This table gives calculated values of the elastic constant C44, elastic constant C11, estimated Vickers hardness and elastic constant C12 for 13 crystals that contain arsenic. All calculations were carried out with PBE+D3(BJ) in CP2K 2026.2.

| crystal | structure | C44 (GPa) | C11 (GPa) | estimated Vickers hardness (GPa) | C12 (GPa) |
|---|---|---|---|---|---|
| Al3As2N | I-4m2 | 56.2 | 178.90 | 7.31 | 51.5 |
| Al2AsP | R3m | 39.7 | 148.38 | 6.78 | 49.6 |
| Al2SbAs | P3m1 | 26.9 | 109.63 | 5.08 | 40.3 |
| Al4AsP3 | R3m | 41.0 | 155.56 | 7.05 | 52.9 |
| Ga4As3P | P-43m | 59.2 | 112.55 | 6.93 | 49.8 |
| AlIn2As3 | I-4m2 | 39.0 | 106.62 | 4.49 | 26.2 |
| AlIn2As3 | P3m1 | 25.8 | 103.74 | 4.46 | 38.8 |
| AlAs | wurtzite | 32.2 | 131.02 | 6.00 | 49.9 |
| Al5As3P2 | R3m | 38.9 | 145.81 | 6.68 | 48.8 |
| AlBAs2 | P-4m2 | 75.8 | 182.45 | 9.65 | 21.6 |
| Al3AsP2 | P3m1 | 40.8 | 153.11 | 7.01 | 51.3 |
| In3As2N | I-4m2 | 32.2 | 113.73 | 4.02 | 39.8 |
| AlAs | Pa-3 | 45.5 | 127.26 | 6.65 | 43.5 |

Of the crystals in the table, AlBAs2 has the highest elastic constant C44 (75.8 GPa) and AlIn2As3 (P3m1) the lowest elastic constant C44 (25.8 GPa). As the estimated Vickers hardness becomes higher, the elastic constant C44 mostly becomes higher too, with some exceptions. The trend does not hold everywhere. Compare Al2AsP and AlAs (Pa-3), with an estimated Vickers hardness of 6.78 GPa and 6.65 GPa respectively. Although Al2AsP has the higher estimated Vickers hardness, its elastic constant C44 of 39.7 GPa is lower than the 45.5 GPa found for AlAs (Pa-3). The mean elastic constant C44 is 32.3 GPa among the 3 crystals that contain indium and 45.6 GPa among the remainder.